Table of density and formation energy, crystals of three elements

The table below lists density and formation energy for 13 crystals of three elements, calculated with PBE in VASP.

| crystal | structure | density (g/cm³) | formation energy (eV/atom) |
|---|---|---|---|
| Mn3Ni8Pt | P4/mmm | 9.70 | -0.1516 |
| Sn2PbS3 | P-3m1 | 5.82 | -0.4464 |
| GaInN2 | Pm | 6.37 | -0.1246 |
| Zn3Pt4Sn3 | P2/m | 11.67 | -0.4171 |
| MgCoAu | Amm2 | 9.84 | -0.0428 |
| TiNb3S8 | C2/m | 3.97 | -0.9566 |
| SnPbB12 | P4/mmm | 5.07 | 0.1447 |
| Ta2VSi6 | Fmmm | 7.55 | -0.3805 |
| HfTaAl2 | P3m1 | 9.29 | -0.0077 |
| Zr5HfN6 | P-6m2 | 8.25 | -1.7175 |
| Zr4Hf3In | Pmm2 | 9.23 | -0.0605 |
| Si4GeC5 | P3m1 | 3.76 | -0.1292 |
| LaGeSn | I-4m2 | 6.58 | -0.6008 |

Formation energy ranges from -1.7175 eV/atom for Zr5HfN6 to 0.1447 eV/atom for SnPbB12. Knowing the density of a crystal here tells you little about its formation energy.